For 12 sheets that contain sulfur, the minimum direct gap, energy above the bulk and mean nearest-neighbour distance given here were obtained from calculations with r2SCAN+D3(BJ), performed in the unnamed plane-wave code.

\begin{tabular}{lrrrr}
\hline
crystal & form & minimum direct gap (eV) & energy above the bulk (J/m²) & mean nearest-neighbour distance (Å) \\
\hline
Sb4Te3Se2S & 2 layers & 0.580 & 0.312 & 2.88 \\
Sn4Se7S & 2 layers & 1.127 & 0.322 & 2.67 \\
Sn3Se5S & 2 layers & 1.069 & 0.304 & 2.66 \\
Sn3Se4S2 & 2 layers & 1.330 & 0.296 & 2.63 \\
GeSn2Se5S & 3 layers & 0.663 & 0.334 & 2.59 \\
Zr3Hf2S10 & single layer & 1.560 & 0.330 & 2.55 \\
MoTeS & single layer & 1.515 & 0.549 & 2.52 \\
HfTiSe2S2 & 2 layers & 0.332 & 0.388 & 2.50 \\
ZrHf2TiS8 & 2 layers & 0.925 & 0.366 & 2.50 \\
W2TeS3 & single layer & 1.732 & 0.469 & 2.45 \\
LuBiS2O & single layer & 0.988 & 0.587 & 2.44 \\
ZrS3 & single layer & 1.539 & 0.367 & 2.34 \\
\hline
\end{tabular}

The table shows a tendency for the energy above the bulk to decrease as the mean nearest-neighbour distance increases, such that crystals with a larger mean nearest-neighbour distance mostly have a lower energy above the bulk. MoTeS and ZrS3 do not follow the tendency. The mean nearest-neighbour distance is 2.52 Å for MoTeS and 2.34 Å for ZrS3, so larger for MoTeS, while the energy above the bulk of MoTeS (0.549 J/m²) is higher than that of ZrS3 (0.367 J/m²). A further exception is found for Sb4Te3Se2S and Sn3Se4S2: Sb4Te3Se2S has the larger mean nearest-neighbour distance of the two (2.88 Å against 2.63 Å), yet its energy above the bulk of 0.312 J/m² is higher than that of Sn3Se4S2 (0.296 J/m²). The highest energy above the bulk in the table belongs to LuBiS2O, with 0.587 J/m². The lowest energy above the bulk is that of Sn3Se4S2, with 0.296 J/m². On average, the energy above the bulk is 0.326 J/m² for the 6 crystals that contain selenium and 0.445 J/m² for the others.